**Crystals that contain titanium: Young's modulus, mean nearest-neighbour distance and transverse speed of sound**

Calculations with PET-MAD-S 1.6, run in UPET 0.3.1, provide the Young's modulus, mean nearest-neighbour distance and transverse speed of sound of the 11 crystals that contain titanium in the table below.

| crystal | Young's modulus (GPa) | mean nearest-neighbour distance (Å) | transverse speed of sound (km/s) |
|---|---|---|---|
| Hf3Ti2MoN6 (P-62m) | 461.81 | 2.18 | 4.3 |
| Hf3TiAl2C2 (P3m1) | 264.46 | 2.39 | 3.6 |
| HfTi2VSi4Ge4 (C222) | 230.98 | 2.56 | 3.8 |
| TiVSi2 (Cmmm) | 170.96 | 2.52 | 3.7 |
| TiAs (rock salt) | 177.39 | 2.59 | 3.5 |
| Ti2NbCN2 (I4/mmm) | 400.07 | 2.14 | 5.1 |
| TiRu (CsCl type) | 256.12 | 2.66 | 3.5 |
| TiMoN (I-4m2) | 291.63 | 2.05 | 3.9 |
| HfTiB2 (Pmc2_1) | 349.13 | 2.12 | 4.2 |
| Ti2MoCN2 (P3m1) | 328.17 | 2.11 | 4.4 |
| Ti2NbMoN4 (P2/m) | 348.15 | 2.12 | 4.3 |

Splitting the table, we find a mean transverse speed of sound of 4.4 km/s for the 5 crystals that contain nitrogen and of 3.7 km/s for all others. As a rule, the transverse speed of sound is higher where the Young's modulus is higher. The tendency does not hold for TiRu and TiVSi2. Although TiRu has a higher Young's modulus (256.12 GPa against 170.96 GPa), its transverse speed of sound is lower than that of TiVSi2 (3.5 km/s against 3.7 km/s).